**Density of states near the Fermi level and degree of spin polarisation near the Fermi level for crystals of space group P-62m**

For this exercise, 8 crystals of space group P-62m were calculated with r2SCAN in the unnamed code, and the table gives their density of states near the Fermi level and degree of spin polarisation near the Fermi level. The atomic positions and cell shapes come from an earlier relaxation with PBE.

| crystal | DOS within 0.2 eV of the Fermi level (states/eV per atom) | degree of spin polarisation (%) |
|---|---|---|
| CrCuAs | 0.26 | 98 |
| ScFeGe | 0.51 | 18 |
| CrFeAs | 0.91 | 43 |
| CrCoAs | 0.52 | 23 |
| HfFeGe | 0.72 | 72 |
| MnNiP | 0.59 | 23 |
| Zr6MnTe2 | 0.59 | 8 |
| FeReAs | 0.55 | 17 |

The degree of spin polarisation near the Fermi level ranges from 8 % for Zr6MnTe2 up to 98 % for CrCuAs. The degree of spin polarisation near the Fermi level does not follow the density of states near the Fermi level in any clear way for these crystals. If we separate the 3 crystals that contain chromium from the rest, the mean degree of spin polarisation near the Fermi level is 55 % for the first group and 28 % for the second.